This table holds maximum atomic spin moment and maximum gap near the Fermi level of 7 point defects in crystals that contain caesium, each computed with PBE using SIESTA 5.4.2.

```
crystal,crystal structure,defect,max. spin moment of an atom (μB),max. gap near the Fermi level (eV)
CsF,rock salt,"Cs vacancy, cell of 31 atoms",0.085,5.4
Cs3RbF4,Pm-3m,"F vacancy (next to 4 Cs and 2 Rb), cell of 31 atoms",0.129,4.3
Cs2Tl2Cl3F3,R3m,"Si-doped, cell of 30 atoms",0.506,1.5
CsCdF3,R-3m,"25% Au, +3% biaxial strain in the (111) plane",0.567,1.2
Cs3Sb2Br9,P-3m1,"H interstitial, cell of 29 atoms",0.609,1.1
Cs2CdPbCl6,P4/mmm,"Se-doped, cell of 40 atoms",0.846,1.8
Cs2CrAgCl6,P-3m1,"Cl vacancy, cell of 29 atoms",3.676,0.6
```

Crystals with a larger maximum gap near the Fermi level mostly have a smaller maximum atomic spin moment. Se-doped Cs2CdPbCl6 and CsCdF3 with 25% Au run against this: Se-doped Cs2CdPbCl6 has the larger maximum gap near the Fermi level (1.8 eV against 1.2 eV), yet its maximum atomic spin moment is larger, 0.846 μB against 0.567 μB. Crystals that contain fluorine, 4 in all, show a mean maximum gap near the Fermi level of 3.1 eV. For the others the mean is 1.2 eV. The Cs vacancy in CsF has the largest maximum gap near the Fermi level (5.4 eV), the Cl vacancy in Cs2CrAgCl6 the smallest (0.6 eV).